We report the surface energy and mean nearest-neighbour distance of 17 films that contain cobalt, calculated at the EAM level with LAMMPS.

```
crystal          crystal structure    film  surface energy (J/m²)  mean nearest-neighbour distance (Å)
Al2CoNi(100)                  P2_1   9.1 Å                  2.496                               2.3882
FeCo4(100)                    C2/m   3.6 Å                  2.205                               2.4285
Fe2Co2NiPt(110)             P4/mmm   8.2 Å                  2.054                               2.4341
Fe2CoPt(001)                  Cmcm   8.1 Å                  2.280                               2.4392
Fe6Co5Ni(010)                 Cmmm  17.8 Å                  1.740                               2.4424
CoNiCu(100)                   I4mm   3.7 Å                  2.039                               2.4537
Co2Ni2Pt(11-20)                R3m   5.1 Å                  2.315                               2.4692
Fe2CoNi(110)                P4/mmm   3.6 Å                  1.786                               2.4781
CoCu(11-20)                   R-3m   7.5 Å                  1.986                               2.4800
Fe3CoNiPt(010)                Amm2   7.4 Å                  2.148                               2.4819
CoCu2(11-20)             CdI2 type   6.2 Å                  1.895                               2.4848
CoNiPd(11-20)                 P3m1   6.5 Å                  1.870                               2.4897
CoNi2(0001)                  P-3m1  18.0 Å                  1.800                               2.4931
CoNi3Pd2(010)                 Amm2   7.5 Å                  1.718                               2.4971
Co2NiPd(110)                  Pmmm   4.2 Å                  1.729                               2.4988
TaCo3(0001)                   R-3m  16.4 Å                  2.035                               2.5431
CoPd3(111)              Cu3Au type   6.7 Å                  1.588                               2.6481
```

At the two ends of the surface energy range sit Al2CoNi(100), with 2.496 J/m², and CoPd3(111), with 1.588 J/m². Crystals with a larger mean nearest-neighbour distance tend to have a lower surface energy. For TaCo3(0001) and Fe6Co5Ni(010) the pattern is reversed: TaCo3(0001) leads in mean nearest-neighbour distance (2.5431 Å against 2.4424 Å), yet its surface energy is higher (2.035 J/m² against 1.740 J/m²). The 4 crystals that contain palladium have a mean surface energy of 1.726 J/m², compared with 2.060 J/m² for the rest. Fe2CoPt(001) and Fe6Co5Ni(010) are close in mean nearest-neighbour distance (2.4392 Å, 2.4424 Å) yet far apart in surface energy (2.280 J/m², 1.740 J/m²).